The bulk modulus, transverse speed of sound, Young's modulus and formation energy of 8 crystals of space group P2 that contain oxygen are listed below. They were computed with MACE, using MACE-MPA-0.

```
crystal    bulk modulus (GPa)  transverse speed of sound (km/s)  Young's modulus (GPa)  formation energy (eV/atom)
Y2TaNbO8                138.0                               3.1                  160.8                       −3.35
YScNb2O8                122.0                               2.6                   91.0                       −3.21
ZrHf2NbO8               146.2                               2.4                  103.9                       −3.37
MgHfTa2O8               158.2                               3.0                  185.9                       −3.22
MgZrTa2O8               154.6                               3.1                  171.7                       −3.16
SiSn3O8                 201.2                               3.8                  244.9                       −1.98
LuScTa2O8               158.7                               2.8                  169.3                       −3.42
MgTiTa2O8               156.4                               3.3                  192.7                       −3.07
```

At the top of the range in formation energy stands SiSn3O8, with −1.98 eV/atom. At the bottom stands LuScTa2O8, with −3.42 eV/atom. Most crystals with a higher formation energy also have a higher transverse speed of sound. The rule is not strict. YScNb2O8 and Y2TaNbO8 go against this tendency. The formation energy of YScNb2O8 is higher, −3.21 eV/atom against −3.35 eV/atom. Yet its transverse speed of sound is lower, 2.6 km/s against 3.1 km/s.

These results say nothing about whether each crystal can be made. Some have so far only been described on paper.